The table lists the Debye temperature, electronic permittivity and shear modulus of 10 crystals of space group Pm-3m that contain chlorine, all calculated with PBEsol in VASP.

| crystal | elastic Debye temperature (K) | electronic relative permittivity | shear modulus (GPa) |
|---|---|---|---|
| Mg3PCl3 | 471.4 | 4.587 | 37.6 |
| Li4H3Cl | 730.7 | 3.759 | 30.6 |
| Ca3PCl3 | 388.3 | 4.656 | 28.8 |
| Ca3AsCl3 | 350.1 | 4.710 | 27.1 |
| Li4Cl3F | 467.6 | 2.850 | 26.2 |
| Ca3SbCl3 | 302.1 | 4.769 | 22.5 |
| K3AgCl4 | 217.3 | 3.053 | 10.8 |
| K4HCl3 | 249.5 | 2.479 | 10.1 |
| K4ICl3 | 193.0 | 2.510 | 8.4 |
| Cs4Cl3F | 140.8 | 2.447 | 7.2 |

The electronic permittivity and the shear modulus mostly go up together in this table. Ca3SbCl3 and Li4H3Cl break the tendency. The electronic permittivity is higher for Ca3SbCl3 (4.769, against 3.759), while the shear modulus is lower for Ca3SbCl3 (22.5 GPa, against 30.6 GPa). We find a further counterexample in Ca3AsCl3 and Mg3PCl3. The electronic permittivity of Ca3AsCl3 is higher (4.710 compared with 4.587), but the shear modulus of Ca3AsCl3 is lower than that of Mg3PCl3, at 27.1 GPa against 37.6 GPa. On average, the electronic permittivity is 4.712 for the 3 crystals that contain calcium and 3.098 for the others.